**Electron affinity and minimum direct gap of films with (10-10) faces**

For 11 films with (10-10) faces, we calculated the electron affinity and minimum direct gap with PBE+D3(BJ) in CP2K, and the results are gathered in the table below. The crystal structures were not relaxed with the same method. That step had already been done with PBEsol.

```
crystal	crystal structure	film	electron affinity (eV)	minimum direct gap (eV)
GaAs(10-10)	wurtzite	13.9 Å	3.86	0.8
ZnO(10-10)	wurtzite	11.2 Å	4.91	0.9
Ge3Sn(10-10)	P-3m1	3.6 Å, H-capped	3.69	1.1
AlGa3In2N6(10-10)	P31m	14.8 Å	4.16	1.3
CdPbS2(10-10)	R-3m	6.9 Å	4.21	1.4
Al2GaInO6(10-10)	P-3m1	5.5 Å	4.69	1.7
AlN(10-10)	wurtzite	13.5 Å	2.99	2.8
Ba3ICl5(10-10)	–	14 Å, I at the surface	2.82	3.6
Ba3BrCl5(10-10)	–	14 Å, Br at the surface	2.45	4.5
BaCl2(10-10)	–	14 Å, Cl at the surface	2.20	4.7
Ba3Cl5F(10-10)	–	14 Å, F at the surface	1.94	4.9
```

There is a general tendency for the electron affinity to be smaller in crystals whose minimum direct gap is larger. Not every pair follows this. Although Al2GaInO6(10-10) has a larger minimum direct gap than GaAs(10-10) (1.7 eV against 0.8 eV), its electron affinity is larger (4.69 eV against 3.86 eV). We see the same kind of departure when comparing CdPbS2(10-10) with Ge3Sn(10-10). Here CdPbS2(10-10) has the larger minimum direct gap, 1.4 eV as opposed to 1.1 eV, and yet its electron affinity (4.21 eV) is larger than that of Ge3Sn(10-10) (3.69 eV). Averaged over the 4 crystals that contain chlorine, the electron affinity is 2.35 eV, compared with 4.07 eV for the remaining crystals.